The elastic constant C11 and mean nearest-neighbour distance of 6 crystals of space group R3m were calculated with PET-OMat-S, using UPET, and are given in the table.

```
crystal   C11 (GPa)  mean nearest-neighbour distance (Å)
AgInTe2        52.6                                 2.81
FeCoNiPt      312.6                                 2.52
YGaN2         159.1                                 2.06
InAlSb2        77.0                                 2.74
LiGaTe2        44.8                                 2.63
GaB3SbN3      265.3                                 1.60
```

- A higher elastic constant C11 generally goes with a smaller mean nearest-neighbour distance here, though not in every case.
- AgInTe2 and LiGaTe2 go against this: AgInTe2 has the higher elastic constant C11 (52.6 GPa against 44.8 GPa) but the larger mean nearest-neighbour distance (2.81 Å against 2.63 Å).
- The elastic constant C11 of FeCoNiPt, 312.6 GPa, is the highest in the table. That of LiGaTe2, 44.8 GPa, is the lowest.